### Worked example: work function, layer spacing and density of states near the Fermi level of sheets that contain sulfur

The table below lists the work function, layer spacing and density of states near the Fermi level of 11 sheets that contain sulfur, all calculated with r2SCAN+rVV10 in VASP 6.6.1.

```
crystal                  form  work function (eV)  layer spacing (Å)  DOS within 0.2 eV of the Fermi level (states/eV per atom)
TaW3S8               2 layers                5.88              6.140                                                      0.262
NbWMoS6              2 layers                6.04              6.086                                                      0.322
TaMoS4               2 layers                6.14              6.144                                                      0.372
NbWSe2S2             2 layers                5.73              6.289                                                      0.382
ReSnS4               2 layers                3.49              8.129                                                      0.389
NbWS4                2 layers                6.08              6.153                                                      0.392
NbMoS4               2 layers                6.23              6.126                                                      0.411
TaWSeS3              2 layers                5.98              6.400                                                      0.416
TaS2                 2 layers                5.16              6.082                                                      0.487
ReMoS4               2 layers                4.57              6.186                                                      0.513
NbS2      parallel, S over Nb                6.27              6.113                                                      0.872
```

The density of states near the Fermi level ranges from 0.262 states/eV per atom for TaW3S8 up to 0.872 states/eV per atom for NbS2. If we compare the layer spacing with the density of states near the Fermi level, no clear pattern emerges from these crystals. If we split the table, the 5 crystals that contain tungsten come to a mean density of states near the Fermi level of 0.355 states/eV per atom, and the remaining ones to 0.507 states/eV per atom. The crystals NbMoS4 and NbS2 have nearly the same layer spacing, 6.126 Å and 6.113 Å, yet their density of states near the Fermi level differs clearly: 0.411 states/eV per atom against 0.872 states/eV per atom.